Below are the calculated band gaps of 12 crystals of space group R3m that contain tellurium. The calculations used LDA as implemented in GPAW 26.7.0. The calculations start from structures that had previously been relaxed with PBE. The mean atomic mass depends only on the formula of a crystal and is therefore not part of the calculated results. The band gaps obtained with LDA are usually somewhat smaller than the measured ones.

| crystal | band gap (eV) | mean atomic mass (u) |
|---|---|---|
| HgZnTe2 | 0.00 | 130.29 |
| SnPbTeS | 0.19 | 121.39 |
| CdPbTeS | 0.60 | 119.82 |
| CdHgTeS | 0.00 | 118.16 |
| MgPbTeSe | 0.45 | 109.52 |
| CdSnTeSe | 0.00 | 109.42 |
| GeSnTeSe | 0.41 | 99.48 |
| MgCdTe2 | 1.00 | 97.98 |
| ZnSnTeSe | 0.23 | 97.67 |
| GeSnTeS | 0.41 | 87.75 |
| LiGaTe2 | 0.00 | 82.97 |
| Cu3TeS3Cl | 0.51 | 56.23 |

Knowing the band gap of a crystal in this set says little about its mean atomic mass.